The table lists the band gaps of 17 crystals that contain sulfur, calculated with HSE12s in VASP 6.6.1. Lattice parameters and atomic positions were fixed at the values from an r2SCAN relaxation. Unlike the calculated columns, the mean atomic mass comes from the formula.

| crystal | mean atomic mass (u) | band gap (eV) |
|---|---|---|
| TaS (I4_1md) | 106.50 | 0.00 |
| Al4SiSN2 (I-42m) | 24.51 | 0.00 |
| Al8SiCS2N4 (Amm2) | 23.51 | 0.00 |
| VS (I4_1md) | 41.50 | 0.00 |
| NbS (I4_1md) | 62.48 | 0.00 |
| Cu4Hg2GePbSe2S6 (Cm) | 80.34 | 0.41 |
| HgS (wurtzite) | 116.33 | 0.56 |
| PbS2 (Fd-3m) | 90.44 | 0.99 |
| ZnHg3S4 (P6_3mc) | 99.42 | 1.16 |
| ZnIn4P4S (R3m) | 68.06 | 1.41 |
| ZnHgS2 (Pmc2_1) | 82.52 | 1.73 |
| RbCr5S8 (C2/m) | 42.99 | 1.80 |
| Al4CSN2 (I-42m) | 22.50 | 1.85 |
| SrAg2S2 (P-3m1) | 73.50 | 1.97 |
| LuScS3 (Pnma) | 63.22 | 2.73 |
| LaLuS3 (Pnma) | 82.01 | 3.39 |
| ZnS (wurtzite) | 48.72 | 3.63 |

No clear trend connects mean atomic mass with band gap in this set. ZnHgS2 and LaLuS3 nearly match in mean atomic mass (82.52 u, 82.01 u) but not in band gap (1.73 eV, 3.39 eV).